## Crystals that contain aluminium and their minimum direct gaps

The minimum direct gaps given here for 12 crystals that contain aluminium are calculated values, obtained with HSE06 in PySCF. The structures used had been relaxed beforehand with PBE. The column of mean atomic mass is taken from the formulae and does not depend on the calculations.

| crystal | minimum direct gap (eV) | mean atomic mass (u) |
|---|---|---|
| Al4Sb3As (Amm2) | 1.02 | 68.5 |
| AlCuTe2 (I-42d) | 1.79 | 86.4 |
| AlGa3Sb4 (P-43m) | 0.61 | 90.4 |
| AlGaIn2Sb4 (P-4m2) | 0.38 | 101.7 |
| AlP (zinc blende) | 4.05 | 29.0 |
| AlInAs2 (R3m) | 0.98 | 72.9 |
| AlInP2 (R3m) | 2.15 | 50.9 |
| AlN (WC type) | 2.69 | 20.5 |
| AlGa2Sb3 (P3m1) | 0.62 | 88.6 |
| AlGaIn2P4 (P-4m2) | 1.89 | 56.3 |
| AlGaInAs3 (P3m1) | 0.52 | 72.7 |
| Al4Sb2AsP (Pm) | 1.39 | 57.2 |

As a rule, crystals whose minimum direct gap is larger have a lower mean atomic mass. An exception is formed by AlCuTe2 and Al4Sb3As: AlCuTe2 has the larger minimum direct gap (1.79 eV against 1.02 eV), yet its mean atomic mass is higher (86.4 u against 68.5 u). A mean minimum direct gap of 2.37 eV is found for the 4 crystals that contain phosphorus. The others average 1.08 eV.